Elastic constant C11, transverse speed of sound, longitudinal speed of sound and Young's modulus of crystals that contain caesium

The table lists the elastic constant C11, transverse speed of sound, longitudinal speed of sound and Young's modulus of 8 crystals that contain caesium. All values were calculated with PET-OMat-S in UPET.

```
crystal            structure  C11 (GPa)  transverse speed of sound (km/s)  longitudinal speed of sound (km/s)  Young's modulus (GPa)
CsRbICl                 P4mm         17                              1.16                                2.11                     11
Cs5Sr2Bi3             I4/mmm         22                              1.22                                2.16                     17
Cs3K3ZnSe4            P6_3mc         28                              1.37                                2.63                     18
CsF                rock salt         39                              1.50                                2.79                     26
Cs2NaInF6              Fm-3m         50                              1.92                                3.46                     43
CsCd4P3               P4/mmm         69                              1.67                                2.99                     37
CsZr2P2               I4/mmm         70                              1.63                                3.32                     28
CsBiO3      cubic perovskite        173                              2.79                                4.61                    141
```

The two orders, by transverse speed of sound and by Young's modulus, were identical throughout the table. CsBiO3 came out with the highest transverse speed of sound (2.79 km/s), while CsRbICl had the lowest (1.16 km/s).